What you see in the table are the change in volume per atom, distance to the site's neighbours and maximum gap near the Fermi level of 7 point defects in crystals that contain zinc, calculated with revPBE+D3(BJ) using SIESTA.

| crystal | crystal structure | defect | change in volume (%) | mean distance to neighbours (Å) | max. gap near the Fermi level (eV) |
|---|---|---|---|---|---|
| MgZn4O5 | I-4m2 | 12.5% Al | -0.4 | 1.81 | 1.1 |
| ZnSb2O4 | P4_2/mbc | Al-doped, cell of 28 atoms | -5.0 | 1.93 | 1.8 |
| ZnCdO2 | P3m1 | 25% Mg | 0.0 | 2.03 | 0.4 |
| MgZn3O4 | P-4m2 | F-doped, cell of 32 atoms | 1.7 | 2.16 | 1.3 |
| ZnCdSe2 | P3m1 | As-doped, cell of 36 atoms | -0.4 | 2.44 | 1.1 |
| Mg7ZnO8 | P2/m | 12.5% Cl | 15.2 | 2.57 | 1.8 |
| ZnCdTe2 | R3m | 25% Al | -0.2 | 2.71 | 0.9 |

Averaged over the 3 crystals that contain cadmium, the maximum gap near the Fermi level is 0.8 eV. Over the remaining crystals it is 1.5 eV. Sorting by maximum gap near the Fermi level tells you little about the distance to the site's neighbours. The two don't follow each other in any obvious way in this set.